# Screening of crystals that contain arsenic: Young's modulus and density

The table below lists the Young's modulus and density of 11 crystals that contain arsenic, calculated with SevenNet-l3i5 in SevenNet 0.13.0.

| crystal | structure | Young's modulus (GPa) | density (g/cm³) |
|---|---|---|---|
| K2Mg2SbAs | Imma | 30.6 | 2.94 |
| Na3AsS4 | P-43m | 4.5 | 1.35 |
| Al10GaInAs12 | Amm2 | 78.8 | 3.88 |
| Sr4NbAsO8 | C2/m | 123.8 | 5.03 |
| Be2Si2AsP3 | Pm | 110.3 | 2.89 |
| AlGa2As3 | P3m1 | 76.5 | 4.55 |
| Th4AsP3Te4 | I-42m | 58.6 | 8.33 |
| Ga3SbAsP | P3m1 | 73.8 | 4.94 |
| BaSrAs | I4/mmm | 29.4 | 4.64 |
| Li2SbAsO6 | R3 | 84.5 | 4.68 |
| Zn2Ge2AsP3 | C2 | 74.7 | 4.34 |

Of all entries, Th4AsP3Te4 has the highest density and Na3AsS4 the lowest density, at 8.33 g/cm³ and 1.35 g/cm³ respectively. Within this set, the Young's modulus offers no reliable guide to the density.